## Calculated mean nearest-neighbour distance and maximum atomic spin moment for crystals of space group P3m1

For 6 crystals of space group P3m1, mean nearest-neighbour distance and maximum atomic spin moment were calculated with PBEsol, using Quantum ESPRESSO. The table gives the results. The mean atomic mass is not a calculated result. It follows from the formula.

| crystal | mean atomic mass (u) | mean nearest-neighbour distance (Å) | max. spin moment of an atom (μB) |
|---|---|---|---|
| CoIrRu | 117 | 2.5579 | 1.5 |
| MnCdSe2 | 81 | 2.5393 | 4.2 |
| CoCuPt | 106 | 2.5232 | 1.8 |
| Co11Pd3 | 69 | 2.4405 | 1.8 |
| FeCoO2 | 37 | 2.0996 | 3.5 |
| NbCrN2 | 43 | 1.9076 | 1.1 |

2.5579 Å for CoIrRu is the largest mean nearest-neighbour distance listed. The smallest is 1.9076 Å, for NbCrN2. Sorting by mean nearest-neighbour distance brings out a trend. A larger mean nearest-neighbour distance generally means a higher mean atomic mass. Against the trend, MnCdSe2 has a larger mean nearest-neighbour distance than CoCuPt, 2.5393 Å against 2.5232 Å, and a mean atomic mass that is lower, 81 u against 106 u.